For 13 single layers, the minimum direct gap and electron affinity were calculated with PBE+D3(BJ) in the unnamed code. The results are given in the following table.

```
crystal,minimum direct gap (eV),electron affinity (eV)
AlCl3,5.53,2.38
LuYCl6,5.08,3.22
CaHBr,4.25,2.62
GaTeCl,2.44,4.20
W2MoS6,1.83,3.94
InSe,1.70,4.36
As2Se3,0.93,4.36
NbI2O,0.86,4.42
Sb2Se3,0.86,4.35
As2Te3,0.85,4.06
ScSbTe3,0.84,4.76
Hf3Se5S,0.74,4.97
TiSn3SeS7,0.49,5.89
```

A tendency is apparent: where the minimum direct gap is larger, the electron affinity is usually smaller. The tendency is not followed by InSe and As2Te3. Here InSe has the larger minimum direct gap, 1.70 eV compared with 0.85 eV, while its electron affinity of 4.36 eV is larger than the value of 4.06 eV for As2Te3. At 5.89 eV, the electron affinity of TiSn3SeS7 is the largest in this set. That of AlCl3, at 2.38 eV, is the smallest.